## Mean nearest-neighbour distance and work function across films that contain platinum

Below you'll find mean nearest-neighbour distance and work function for 15 films that contain platinum. These are calculated values. I used Quantum ESPRESSO with PBE.

<table>
<tr><th>crystal</th><th>crystal structure</th><th>film</th><th>mean nearest-neighbour distance (Å)</th><th>work function (eV)</th></tr>
<tr><td>AlPt(110)</td><td>CsCl type</td><td>19.7 Å</td><td>2.64</td><td>4.78</td></tr>
<tr><td>Pt3Ir(110)</td><td>P4/mmm</td><td>5.9 Å</td><td>2.70</td><td>5.58</td></tr>
<tr><td>Pt2SiGe(010)</td><td>Pmc2_1</td><td>18.3 Å</td><td>2.43</td><td>4.62</td></tr>
<tr><td>TiPtSi2(100)</td><td>Pmn2_1</td><td>8.1 Å</td><td>2.51</td><td>4.40</td></tr>
<tr><td>PdPt3(111)</td><td>Cu3Au type</td><td>4.6 Å</td><td>2.76</td><td>5.54</td></tr>
<tr><td>NiPtSiGe(010)</td><td>P2_1/m</td><td>7.2 Å</td><td>2.33</td><td>4.70</td></tr>
<tr><td>CuPt(11-20)</td><td>WC type</td><td>8.2 Å</td><td>2.59</td><td>4.95</td></tr>
<tr><td>Ni2Pt(010)</td><td>P2_1/m</td><td>6.7 Å</td><td>2.47</td><td>4.74</td></tr>
<tr><td>PtMo(100)</td><td>–</td><td>11 Å, Mo at the surface</td><td>2.70</td><td>5.09</td></tr>
<tr><td>LaPtGe(110)</td><td>I4_1md</td><td>6.1 Å</td><td>2.65</td><td>3.52</td></tr>
<tr><td>Ti2Pt5Mo3(100)</td><td>–</td><td>11 Å, Ti at the surface</td><td>2.71</td><td>4.67</td></tr>
<tr><td>FeCoPt2(110)</td><td>Pmmm</td><td>8.8 Å</td><td>2.60</td><td>5.17</td></tr>
<tr><td>V3Ni2Pt4(001)</td><td>–</td><td>13 Å, Ni at the surface</td><td>2.61</td><td>4.71</td></tr>
<tr><td>Sc2Pt(001)</td><td>Pnma</td><td>12.4 Å</td><td>2.66</td><td>3.11</td></tr>
<tr><td>PtIrO4(100)</td><td>Cmmm</td><td>9.7 Å</td><td>1.99</td><td>6.65</td></tr>
</table>

Of all these crystals, PtIrO4(100) has the largest work function and Sc2Pt(001) the smallest. The values are 6.65 eV and 3.11 eV. There is no clear trend between work function and mean nearest-neighbour distance in these crystals.